For 9 crystals of space group F-43m, the elastic constant C11, lattice parameter a and Young's modulus were computed with GFN1-xTB using tblite, and the results are given in the table.

```
crystal    C11 (GPa)    a (Å)  Young's modulus (GPa)
Al2AsP          97.1  11.1127                     86
ZrSi5N8        330.4   8.1418                    257
MgZnGa4O8      124.2   8.5928                    100
Si7PbC8        303.5   9.1225                    301
TiSi4GeN8      348.8   8.0542                    323
Si7SnC8        313.0   9.0211                    313
TiSi5N8        378.8   7.9794                    336
HfSi5N8        335.4   8.1509                    276
LiZr4CuS8       93.0  10.4315                     58
```

As a rule, though with some exceptions, the lattice parameter a is smaller for crystals whose elastic constant C11 is higher. Against this tendency, the lattice parameter a of Al2AsP is larger than that of LiZr4CuS8, 11.1127 Å as opposed to 10.4315 Å, even though Al2AsP has the higher elastic constant C11 of the two (97.1 GPa as opposed to 93.0 GPa). Among these crystals, TiSi5N8 shows the highest elastic constant C11 (378.8 GPa), while LiZr4CuS8 shows the lowest (93.0 GPa).